# Crystals of three elements and their minimum optical phonon frequency and volume per atom

The calculations used PBE in VASP 6.6.1 and cover 8 crystals of three elements. For each, the table gives the minimum optical phonon frequency and volume per atom.

```json
[
  {"crystal": "Li3PSe4 (I-42m)", "min. optical phonon at Γ (cm⁻¹)": 51.9, "volume per atom (Å³)": 23.5},
  {"crystal": "ScPO4 (I4_1/amd)", "min. optical phonon at Γ (cm⁻¹)": 130.5, "volume per atom (Å³)": 10.8},
  {"crystal": "CsMgF3 (cubic perovskite)", "min. optical phonon at Γ (cm⁻¹)": 144.3, "volume per atom (Å³)": 15.3},
  {"crystal": "Li2AuP (Cmcm)", "min. optical phonon at Γ (cm⁻¹)": -59.2, "volume per atom (Å³)": 17.0},
  {"crystal": "Lu2ZnS4 (spinel)", "min. optical phonon at Γ (cm⁻¹)": 49.3, "volume per atom (Å³)": 22.7},
  {"crystal": "CdCoO2 (P4/mmm)", "min. optical phonon at Γ (cm⁻¹)": -164.7, "volume per atom (Å³)": 11.9},
  {"crystal": "LaPd2As2 (P4/mmm)", "min. optical phonon at Γ (cm⁻¹)": 75.0, "volume per atom (Å³)": 20.2},
  {"crystal": "GdNiSb (half-Heusler)", "min. optical phonon at Γ (cm⁻¹)": 151.4, "volume per atom (Å³)": 21.9}
]
```

Across the table, the volume per atom spans from 10.8 Å³ for ScPO4 up to 23.5 Å³ for Li3PSe4. We find no clear link between the minimum optical phonon frequency and the volume per atom in this set.

Negative entries in the table denote imaginary phonon frequencies. An imaginary frequency shows that the structure is not stable in this form.